For 12 crystals that contain arsenic, the band gaps were computed with SCAN using GPAW, and the results are collected in the following table. Prior to these calculations, the structures had been relaxed using LDA. The mean atomic mass in the table is not a calculated result but follows from the chemical formula.

```
crystal	structure	mean atomic mass (u)	band gap (eV)
Al3AsP2	P3m1	36.30	1.6
Al2GaAsN2	I-4m2	37.77	0.0
Al2InAsN2	I-4m2	45.29	0.0
Li2SnBiAsS6	P3	55.35	0.7
Ga4AsP3	Amm2	55.84	1.6
In2BAsP2	Imm2	62.89	0.5
GaAs	wurtzite	72.32	1.0
AlIn7As2P6	Pm	72.90	1.1
GaIn7As2P6	Pm	75.57	0.9
AlGa4In3As8	R3m	78.11	0.4
NbAs	I4_1md	83.91	0.0
Tl2SnBiAsS6	P3	91.25	1.0
```

For the crystals listed here, the band gap and the mean atomic mass appear to be unrelated. The mean band gap is 1.1 eV among the 5 crystals that contain phosphorus and 0.4 eV among those that do not.